Given below are electron affinity, mean nearest-neighbour distance, band gap and ionisation energy of 19 films that contain tellurium, as calculated with LDA using SIESTA 5.4.2.

| crystal | crystal structure | film | electron affinity (eV) | mean nearest-neighbour distance (Å) | band gap (eV) | ionisation energy (eV) |
|---|---|---|---|---|---|---|
| BaSrTe2(110) | – | 9 Å, Ba at the surface | 2.003 | 3.2572 | 1.89 | 3.9 |
| Na2Te(111) | antifluorite | 8.4 Å | 1.778 | 3.0409 | 2.38 | 4.2 |
| SrTe(110) | – | 9 Å, Sr at the surface | 2.251 | 3.1757 | 1.98 | 4.2 |
| Ge2PbTe3(11-20) | – | 13 Å, Pb at the surface | 3.916 | 2.8921 | 0.45 | 4.4 |
| Ge2SnTe3(11-20) | – | 13 Å, Sn at the surface | 4.189 | 2.8662 | 0.19 | 4.4 |
| SnPbTeSe(100) | P4/nmm | 4.4 Å | 3.708 | 2.8841 | 1.08 | 4.8 |
| CaPbTe2(11-20) | – | 9 Å, Te at the surface | 3.393 | 3.0368 | 1.43 | 4.8 |
| PbTe(010) | – | 8 Å, Te at the surface | 4.360 | 3.0768 | 0.54 | 4.9 |
| Pb2TeS(010) | – | 8 Å, S at the surface | 4.493 | 2.9470 | 0.45 | 4.9 |
| InCuTe2(110) | I-42d | 6.5 Å | 4.721 | 2.5815 | 0.28 | 5.0 |
| Zn3TeSe2(10-10) | – | 10 Å, Te at the surface | 3.999 | 2.4574 | 1.21 | 5.2 |
| MgPbTeSe(11-20) | R3m | 4.3 Å | 3.247 | 2.6772 | 1.97 | 5.2 |
| GaInTe5(100) | I-4 | 7.9 Å | 4.296 | 2.6727 | 0.94 | 5.2 |
| HgTe(110) | – | 7 Å, Te at the surface | 4.134 | 2.7799 | 1.12 | 5.3 |
| SrPbTe2(110) | – | 9 Å, Pb at the surface | 4.488 | 3.1149 | 0.80 | 5.3 |
| ZnHg2Te2Se(100) | Imm2 | 8.8 Å | 4.417 | 2.6129 | 0.91 | 5.3 |
| ZnTe(110) | zinc blende | 8.7 Å | 3.272 | 2.5864 | 2.08 | 5.4 |
| MgCdTe2(11-20) | P3m1 | 6.9 Å | 3.469 | 2.7475 | 2.29 | 5.8 |
| SrZnTe2(110) | – | 9 Å, Zn at the surface | 5.618 | 2.8995 | 0.20 | 5.8 |

At 2.38 eV, the band gap of Na2Te(111) is the largest in the table. The smallest is that of Ge2SnTe3(11-20), at 0.19 eV. A larger electron affinity mostly goes with a smaller band gap here. Against this trend, the band gap of GaInTe5(100) (0.94 eV) is larger than that of Ge2PbTe3(11-20) (0.45 eV), even though the electron affinity of GaInTe5(100) (4.296 eV) is larger than that of Ge2PbTe3(11-20) (3.916 eV). A close match in electron affinity is found for Ge2SnTe3(11-20) and HgTe(110), at 4.189 eV and 4.134 eV. In band gap they are clearly apart, at 0.19 eV and 1.12 eV.